### Films with (11-20) faces compared by surface energy, minimum direct gap and ionisation energy

Below are the surface energy, minimum direct gap and ionisation energy of 8 films with (11-20) faces. All values come from PBE calculations run in the unnamed plane-wave code.

| crystal | crystal structure | film | surface energy (J/m²) | minimum direct gap (eV) | ionisation energy (eV) |
|---|---|---|---|---|---|
| AlInO3(11-20) | R3m | 11.5 Å | 1.134 | 1.54 | 6.4 |
| LiNbO3(11-20) | R3c | 5.2 Å | 0.824 | 3.44 | 6.7 |
| SnPbSe2(11-20) | R-3m | 8.7 Å | 0.203 | 0.99 | 4.6 |
| GaP(11-20) | wurtzite | 5.8 Å | 0.705 | 1.51 | 5.7 |
| GaInSe3(11-20) | R3c | 6.8 Å | 0.133 | 0.75 | 5.8 |
| MgZnCdO3(11-20) | P3m1 | 4.7 Å | 1.185 | 1.19 | 5.4 |
| ScInO3(11-20) | R3c | 10.9 Å | 1.246 | 1.99 | 6.6 |
| Mg2Hg2SeS3(11-20) | R3m | 8.4 Å | 0.308 | 1.60 | 6.0 |

The ionisation energy and the minimum direct gap mostly move together here. A crystal with a higher ionisation energy usually also has a larger minimum direct gap. For GaInSe3(11-20) against MgZnCdO3(11-20) it works the other way: the higher ionisation energy belongs to GaInSe3(11-20) (5.8 eV against 5.4 eV), but the minimum direct gap of GaInSe3(11-20) is smaller (0.75 eV against 1.19 eV). The minimum direct gap is largest for LiNbO3(11-20) (3.44 eV) and smallest for GaInSe3(11-20) (0.75 eV).